Computed maximum atomic spin moment and density of states near the Fermi level for a set of films that contain nickel

For 8 films that contain nickel, the maximum atomic spin moment and density of states near the Fermi level were calculated with AM05. The program used was SIESTA. The table below shows the results. The structures used here are not relaxed with the same method. They were relaxed earlier with PBEsol.

\begin{tabular}{lrrrr}
\hline
crystal & crystal structure & film & max. spin moment of an atom (μB) & DOS within 0.2 eV of the Fermi level (states/eV per atom) \\
\hline
NiCu(10-10) & R-3m & 5.0 Å & 0.572 & 1.184 \\
NiPt(11-20) & WC type & 8.0 Å & 0.861 & 1.659 \\
Co2Ni(110) & I4/mmm & 8.6 Å & 1.835 & 1.323 \\
CoNi(10-10) & R-3m & 3.5 Å & 1.866 & 1.457 \\
MnCo2Ni2Pt2W(110) & – & 8 Å, W at the surface & 2.539 & 1.231 \\
FeNi(110) & P4/mmm & 7.0 Å & 2.911 & 1.059 \\
Fe2Ni3Pt3(111) & – & 8 Å, Pt at the surface & 2.950 & 0.811 \\
MnInNi2(110) & Heusler & 8.4 Å & 3.904 & 0.686 \\
\hline
\end{tabular}

The maximum atomic spin moment is largest for MnInNi2(110), at 3.904 μB, and smallest for NiCu(10-10), at 0.572 μB. As a rule of thumb for this table, the higher the density of states near the Fermi level, the smaller the maximum atomic spin moment. Not every pair of crystals follows it. Compare CoNi(10-10) and NiCu(10-10). CoNi(10-10) has the higher density of states near the Fermi level, 1.457 states/eV per atom against 1.184 states/eV per atom. Its maximum atomic spin moment, however, is larger: 1.866 μB against 0.572 μB.